### Films that contain scandium: electron affinity, band gap and mean nearest-neighbour distance

For this report I calculated the electron affinity, band gap and mean nearest-neighbour distance of 8 films that contain scandium, using PBEsol in VASP, and the results are gathered in the table below.

```
crystal          crystal structure                    film  electron affinity (eV)  band gap (eV)  mean nearest-neighbour distance (Å)
ScAlTeC(11-20)                 R3m                  11.4 Å                     3.8           0.55                                2.125
Sc2O3(0001)                      –   7 Å, O at the surface                     3.6           4.77                                2.024
YSc2AlInN5(010)               Imm2                   6.9 Å                     3.0           0.85                                2.179
Sc3AlN4(010)                  C2/m                   7.7 Å                     2.9           0.56                                2.037
YScO3(11-20)                   R3c                   8.3 Å                     2.3           3.63                                2.077
Y2ScAlN4(11-20)                  –  8 Å, Al at the surface                     2.0           1.50                                1.998
Y2ScAlO6(11-20)              P-6m2                   5.3 Å                     1.9           2.96                                1.961
LiScO2(001)               P4_12_12                   8.2 Å                     1.6           3.46                                1.918
```

Broadly speaking, the mean nearest-neighbour distance and the electron affinity rise together, though there are some exceptions. YScO3(11-20) and Sc2O3(0001) are a case where the tendency fails, since YScO3(11-20) has the larger mean nearest-neighbour distance (2.077 Å compared with 2.024 Å) but an electron affinity that is smaller (2.3 eV compared with 3.6 eV). The electron affinity ranges from 1.6 eV for LiScO2(001) up to 3.8 eV for ScAlTeC(11-20).